# Crystals of space group Pm-3m: bulk modulus, elastic constant C11 and Drude plasma energy

The 12 crystals of space group Pm-3m in the table below were treated with PBEsol in VASP, and their calculated bulk modulus, elastic constant C11 and Drude plasma energy are listed.

```
crystal,bulk modulus (GPa),C11 (GPa),Drude plasma energy (eV)
ZnFe3C,242.6,469,2.72
Ti3CdC,157.6,336,3.24
Y3CdN,88.2,176,2.26
Mn3GaN,262.0,521,3.58
MgNi3C,192.8,354,3.37
La3InC,60.3,111,2.89
CdNi3C,210.7,354,3.44
MgCo3C,218.8,443,2.85
GaCd3N,74.1,95,5.11
La3InN,72.0,143,3.60
Y3MgN,77.3,138,2.65
ZnCo3C,247.9,491,3.03
```

Mn3GaN shows the highest elastic constant C11 (521 GPa) and GaCd3N the lowest (95 GPa). The bulk modulus and the elastic constant C11 broadly increase together across the table. This tendency is not without exceptions. GaCd3N has a higher bulk modulus than La3InC (74.1 GPa against 60.3 GPa), yet its elastic constant C11 is lower (95 GPa against 111 GPa). The mean elastic constant C11 is 365 GPa for the 7 crystals that contain carbon and 215 GPa for those that do not.